We ran PBE calculations in SIESTA for 14 crystals of space group P-3m1. The table shows the resulting densities of states near the Fermi level. Before the calculations, the structures were relaxed with PBEsol. The mean atomic mass is not a calculated result. It follows from the formula.

| crystal | DOS within 0.2 eV of the Fermi level (states/eV per atom) | mean atomic mass (u) |
|---|---|---|
| Ti4Al2CN | 0.44 | 34 |
| Na2ZnGeO4 | 0.63 | 31 |
| Al3CoNi2 | 0.64 | 43 |
| ZrWN2 | 0.29 | 76 |
| SrMg2Si2 | 0.92 | 38 |
| Y3Si2Br | 0.32 | 67 |
| TiTa | 1.41 | 114 |
| BaB2H2 | 0.06 | 32 |
| Hf2TiC3 | 0.14 | 73 |
| Ga3Pt2 | 0.22 | 120 |
| Na2PdGeO4 | 0.55 | 36 |
| MnCoS2 | 0.54 | 44 |
| AuPdSn2 | 0.33 | 135 |
| CdNi2SiO6 | 0.45 | 35 |

The density of states near the Fermi level and the mean atomic mass show no clear relation in this table. TiTa has the highest density of states near the Fermi level, at 1.41 states/eV per atom. BaB2H2 has the lowest density of states near the Fermi level, at 0.06 states/eV per atom.